## Summary of net spin moments per atom in crystals of space group P-6m2

Using FLEUR with PBE, we computed net spin moments per atom for 18 crystals of space group P-6m2. The values follow. Mean atomic masses come directly from the formulas, not from the calculations.

| crystal | mean atomic mass (u) | net moment per atom (μB) |
|---|---|---|
| Mn2TeSe | 79.1 | 0.000 |
| Mn2TeS | 67.4 | 0.000 |
| FeCo3 | 58.2 | 1.808 |
| Mn3Cu3Sn2 | 74.1 | 0.986 |
| Co5Cu3 | 60.7 | 1.029 |
| Mn3Fe3Sn2 | 71.2 | 1.500 |
| Mn2CoCuSn2 | 78.3 | 1.194 |
| InCo2Sb | 88.6 | 0.418 |
| Mn4Bi3As | 115.2 | 1.718 |
| Mn2BiBr | 99.7 | 0.000 |
| Mn2TeO | 63.4 | 0.000 |
| CoPdRu2Si2 | 70.6 | 0.000 |
| Mn2CoCuGe2 | 62.9 | 0.997 |
| ScCo4Si | 51.5 | 0.687 |
| MgMn6Al2GaAs3 | 54.0 | 0.959 |
| Ta2NbVC4 | 69.2 | 0.113 |
| CrFeC2 | 33.0 | 0.537 |
| MgMn6Ga3As3 | 60.6 | 0.978 |

Crystals that contain tellurium (3 in all) average 0.000 μB in net spin moment per atom, against 0.862 μB for the remaining ones. No clear link between the net spin moment per atom and the mean atomic mass appears here.